Results on mean nearest-neighbour distance, formation energy and density for crystals of space group P-3m1

This report covers 16 crystals of space group P-3m1. Their mean nearest-neighbour distance, formation energy and density were obtained from PBE calculations carried out in the unnamed plane-wave code and are given in the following table.

| crystal | mean nearest-neighbour distance (Å) | formation energy (eV/atom) | density (g/cm³) |
|---|---|---|---|
| Sr3CaNb2O9 | 2.134 | -2.913 | 4.804 |
| CsScW2O8 | 1.945 | -2.557 | 4.394 |
| MgHfCu2O4 | 1.887 | -1.749 | 6.147 |
| Zr5TiN6 | 2.263 | -1.706 | 6.947 |
| BaSr2Pb3O9 | 2.297 | -1.596 | 7.434 |
| TaMoN2 | 2.207 | -0.674 | 12.067 |
| Ag3Br2F | 2.730 | -0.563 | 6.577 |
| YNbBe2SiGe | 2.391 | -0.521 | 5.431 |
| AlIr3 | 2.636 | -0.312 | 17.522 |
| CaLi2Ag3 | 2.767 | -0.234 | 5.178 |
| Li5Al4 | 2.726 | -0.199 | 1.641 |
| LaMg2In9 | 3.290 | -0.151 | 6.401 |
| Al6NiAg3 | 2.555 | -0.116 | 5.317 |
| AlCo3 | 2.474 | -0.070 | 7.322 |
| AlCu3 | 2.574 | -0.047 | 7.035 |
| Mn3Zn2Co6Sb | 2.455 | -0.037 | 8.753 |

The values of mean nearest-neighbour distance are bounded by those of LaMg2In9 and MgHfCu2O4, at 3.290 Å and 1.887 Å respectively. On the whole, formation energy and mean nearest-neighbour distance move in the same direction across the table, although individual crystals depart from this. The comparison of Mn3Zn2Co6Sb with Ag3Br2F runs against this tendency. Although the formation energy of Mn3Zn2Co6Sb is higher, at -0.037 eV/atom compared with -0.563 eV/atom, its mean nearest-neighbour distance of 2.455 Å is smaller than the 2.730 Å of Ag3Br2F.